Computed maximum zone-centre phonon frequency without LO shift, mean nearest-neighbour distance and formation energy in crystals that contain titanium

The table lists the maximum zone-centre phonon frequency without LO shift, mean nearest-neighbour distance and formation energy of 13 crystals that contain titanium, calculated with PET-MAD-S 1.6 in UPET 0.3.1.

```
crystal	max. phonon at Γ, no LO shift (cm⁻¹)	mean nearest-neighbour distance (Å)	formation energy (eV/atom)
Ti2TaNbSi8 (Cm)	457.2	2.4945	-0.479
TiTa3WC5 (Imm2)	620.8	2.1985	-0.638
Ti2NbRu4W (Pmmm)	337.6	2.6577	-0.433
TiAlN2 (P-4m2)	717.2	1.9246	-1.463
ZrTi5N6 (C2/m)	595.2	2.1008	-1.958
Zr2HfTiN4 (Pmm2)	663.1	2.2158	-1.915
ZrTi7N4 (Amm2)	633.7	2.0686	-1.455
TiTa2NbC4 (P2/m)	678.5	2.2103	-0.834
Ti3WSi4 (Pmm2)	428.9	2.6215	-0.354
TiVGe2 (R-3m)	311.2	2.5101	-0.244
Ti4AlSbC2 (P-6m2)	603.8	2.3206	-0.818
Hf2Ti2Si3Ge (Pm)	428.0	2.5437	-0.770
ZrHf2TiSi4 (Pm)	417.9	2.5435	-0.861
```

Among these crystals, the maximum zone-centre phonon frequency without LO shift is highest for TiAlN2 and lowest for TiVGe2, at 717.2 cm⁻¹ and 311.2 cm⁻¹ respectively. The maximum zone-centre phonon frequency without LO shift and the mean nearest-neighbour distance broadly move in opposite directions: where the maximum zone-centre phonon frequency without LO shift is higher, the mean nearest-neighbour distance is mostly smaller. Zr2HfTiN4 and ZrTi5N6 go against this tendency. The maximum zone-centre phonon frequency without LO shift of Zr2HfTiN4 is higher (663.1 cm⁻¹ against 595.2 cm⁻¹), while its mean nearest-neighbour distance is larger: 2.2158 Å against 2.1008 Å. The 4 crystals that contain nitrogen have a mean maximum zone-centre phonon frequency without LO shift of 652.3 cm⁻¹, compared with 476.0 cm⁻¹ for the others.